**Density of states near the Fermi level, change in volume per atom and distance to the site's neighbours across antimony-doped crystals that contain nitrogen**

We calculated density of states near the Fermi level, change in volume per atom and distance to the site's neighbours for 12 antimony-doped crystals that contain nitrogen with PBEsol, using VASP. The table gives the results.

| crystal | crystal structure | defect | DOS within 0.4 eV of the Fermi level (states/eV per atom) | change in volume (%) | mean distance to neighbours (Å) |
|---|---|---|---|---|---|
| WMoN2 | Pmm2 | Sb-doped, cell of 32 atoms | 0.479 | 3.02 | 2.3677 |
| TiMoN2 | P3m1 | Sb-doped, cell of 32 atoms | 0.475 | 2.49 | 2.2925 |
| Sc3AlN | Pm-3m | Sb-doped, cell of 35 atoms | 0.474 | 0.11 | 3.1237 |
| NbCrN | P4/nmm | Sb-doped, cell of 24 atoms | 0.466 | 2.27 | 2.3527 |
| VWN2 | Pmm2 | Sb-doped, cell of 32 atoms | 0.431 | 2.58 | 2.3007 |
| W2MoN3 | P-6m2 | Sb-doped, cell of 24 atoms | 0.317 | 8.59 | 2.5713 |
| AlGaAsN | P3m1 | Sb-doped, cell of 36 atoms | 0.177 | 1.61 | 2.5406 |
| ScN | rock salt | Sb-doped, cell of 32 atoms | 0.165 | 0.18 | 2.1954 |
| Ta2NbN3 | P-62m | Sb-doped, cell of 36 atoms | 0.145 | 2.22 | 2.3068 |
| Ga2CuSiN4 | P-6m2 | Sb-doped, cell of 32 atoms | 0.102 | 3.36 | 2.0585 |
| TaN | WC type | Sb-doped, cell of 36 atoms | 0.062 | 1.27 | 2.3721 |
| ScTaN2 | P6_3/mmc | Sb-doped, cell of 32 atoms | 0.056 | 2.08 | 2.2875 |

The change in volume per atom and the density of states near the Fermi level show no clear relation in this table. Of the crystals listed, Sb-doped W2MoN3 has the largest change in volume per atom (8.59 %) and Sb-doped Sc3AlN the smallest change in volume per atom (0.11 %). The 3 crystals that contain tungsten have a mean change in volume per atom of 4.73 %, the others one of 1.73 %.